## Table of outward shift of the neighbours, maximum gap near the Fermi level and maximum shift of a host atom for aluminium vacancies

This section collects outward shift of the neighbours, maximum gap near the Fermi level and maximum shift of a host atom for 12 aluminium vacancies. All values are my own PBE results from GPAW 26.7.0.

```
crystal     crystal structure                                                                                 defect  mean outward shift of neighbours (Å)  max. gap near the Fermi level (eV)  max. shift of a host atom (Å)
Al4C3                    C2/m  Al vacancy (site 2 of 2), +1.2% biaxial strain in the (11-20) plane, cell of 27 atoms                                   0.2                                1.69                           0.29
Al4SbP3                   R3m                                             Al vacancy (site 4 of 4), cell of 31 atoms                                  -0.1                                0.45                           0.17
Al2SeS                 Pmn2_1                                    Al vacancy (next to 1 Al and 3 S), cell of 31 atoms                                   0.1                                1.46                           0.78
Al8AsP7                  Pmm2                                             Al vacancy (site 5 of 6), cell of 31 atoms                                   0.4                                0.99                           0.85
AlGaAg2Te4                I-4                                                           Al vacancy, cell of 31 atoms                                  -0.2                                0.64                           0.17
Ga3AlAs4                 Amm2                                                           Al vacancy, cell of 31 atoms                                  -0.2                                0.27                           0.22
NaAlO2                   R-3m                 Al vacancy, +1.2% biaxial strain in the (0001) plane, cell of 27 atoms                                   0.2                                4.33                           0.20
Al5GaAs6                 Pmm2                                             Al vacancy (site 2 of 3), cell of 23 atoms                                   0.2                                1.25                           0.75
GaAlAs2                Pmc2_1                                                           Al vacancy, cell of 31 atoms                                  -0.2                                0.71                           0.26
Al3Ga4As7                  Cm                                             Al vacancy (site 1 of 3), cell of 41 atoms                                  -0.2                                0.62                           0.28
AlInO3               P6_3/mmc                                                           Al vacancy, cell of 29 atoms                                   0.2                                2.16                           0.26
Al2CdTe4                  I-4                                             Al vacancy (site 1 of 2), cell of 34 atoms                                  -0.5                                0.37                           0.92
```

I find the largest value of maximum gap near the Fermi level for the Al vacancy in NaAlO2, 4.33 eV, and the smallest for the Al vacancy in Ga3AlAs4, 0.27 eV. On the whole, the maximum gap near the Fermi level rises with the outward shift of the neighbours, though not for every pair. The Al vacancy in Al4SbP3 goes against this. Its outward shift of the neighbours is larger than that of the Al vacancy in GaAlAs2 (-0.1 Å against -0.2 Å), yet its maximum gap near the Fermi level is smaller (0.45 eV against 0.71 eV). Another case I noted: the outward shift of the neighbours of the Al vacancy in Al8AsP7 is larger than that of the Al vacancy in Al4C3 (0.4 Å and 0.2 Å), while its maximum gap near the Fermi level, at 0.99 eV, is smaller than the 1.69 eV I obtained for the Al vacancy in Al4C3.